# Table of band gap and electron affinity for films with (110) faces

Listed below are the band gap and electron affinity of 7 films with (110) faces. All values were obtained from vdW-DF calculations in SIESTA. All crystal structures were relaxed beforehand with PBE.

\begin{tabular}{lrrrr}
\hline
crystal & crystal structure & film & band gap (eV) & electron affinity (eV) \\
\hline
SiC(110) & zinc blende & 4.6 Å, H-capped & 3.09 & 2.447 \\
AgGaS2(110) & I-42d & 4.1 Å & 2.60 & 3.699 \\
GaN(110) & zinc blende & 9.6 Å & 1.55 & 4.274 \\
Li3As(110) & Fm-3m & 6.5 Å & 0.75 & 3.253 \\
V2Cd2O7(110) & C2/m & 11.1 Å & 2.64 & 4.587 \\
BiVO4(110) & I4\_1/amd & 7.8 Å & 2.19 & 5.229 \\
Ba2CaMoO6(110) & Fm-3m & 6.0 Å & 2.46 & 2.132 \\
\hline
\end{tabular}

SiC(110) has the largest band gap of all entries, 3.09 eV, while Li3As(110) has the smallest band gap, 0.75 eV. No clear relation between the electron affinity and the band gap is apparent in this table.